## Work function and density of states near the Fermi level of films with (001) faces that contain germanium: calculated values

For 16 films with (001) faces that contain germanium, the work function and density of states near the Fermi level given here were obtained from calculations with PBEsol, performed in VASP.

<table>
<tr><th>crystal</th><th>crystal structure</th><th>film</th><th>work function (eV)</th><th>DOS within 0.2 eV of the Fermi level (states/eV per atom)</th></tr>
<tr><td>Pt2W5Si5Ge3(001)</td><td>–</td><td>12 Å, Pt at the surface</td><td>5.1</td><td>0.575</td></tr>
<tr><td>Ta3Pt2Si2Ge2(001)</td><td>–</td><td>13 Å, Pt at the surface</td><td>5.0</td><td>0.581</td></tr>
<tr><td>HfTi2Ta2Si2Ge2(001)</td><td>–</td><td>13 Å, Ti at the surface</td><td>4.9</td><td>0.967</td></tr>
<tr><td>Mn2AlGaGe2(001)</td><td>–</td><td>12 Å, Ga at the surface</td><td>4.8</td><td>0.516</td></tr>
<tr><td>Pt2SiGe(001)</td><td>P2_1</td><td>16.3 Å</td><td>4.8</td><td>0.311</td></tr>
<tr><td>PtGe2(001)</td><td>Pnnm</td><td>5.8 Å</td><td>4.7</td><td>0.505</td></tr>
<tr><td>RhGe(001)</td><td>Pnma</td><td>9.7 Å</td><td>4.6</td><td>0.539</td></tr>
<tr><td>Ge2SnSb3(001)</td><td>–</td><td>9 Å, Ge at the surface</td><td>4.6</td><td>0.592</td></tr>
<tr><td>WMo2Si2Ge4(001)</td><td>C2/m</td><td>6.2 Å</td><td>4.5</td><td>0.676</td></tr>
<tr><td>CoNi2RuSi2Ge2(001)</td><td>–</td><td>9 Å, Ru at the surface</td><td>4.5</td><td>0.412</td></tr>
<tr><td>TaGe2(001)</td><td>Fddd</td><td>11.1 Å</td><td>4.5</td><td>0.638</td></tr>
<tr><td>HfTa2Si4Ge2(001)</td><td>C222</td><td>6.7 Å</td><td>4.3</td><td>0.868</td></tr>
<tr><td>NbGe2(001)</td><td>I4/mmm</td><td>12.7 Å</td><td>4.2</td><td>0.340</td></tr>
<tr><td>SiGeSn(001)</td><td>C2/m</td><td>16.0 Å, H-capped</td><td>4.1</td><td>0.038</td></tr>
<tr><td>Ti2SiGe3(001)</td><td>P2/c</td><td>8.7 Å</td><td>4.0</td><td>0.747</td></tr>
<tr><td>Nb2Ge3O10(001)</td><td>–</td><td>7 Å, Nb at the surface</td><td>2.9</td><td>0.348</td></tr>
</table>

Within this table, the work function and the density of states near the Fermi level show no clear relation to each other. Of all the entries, Pt2W5Si5Ge3(001) shows the largest work function (5.1 eV), while Nb2Ge3O10(001) shows the smallest work function (2.9 eV).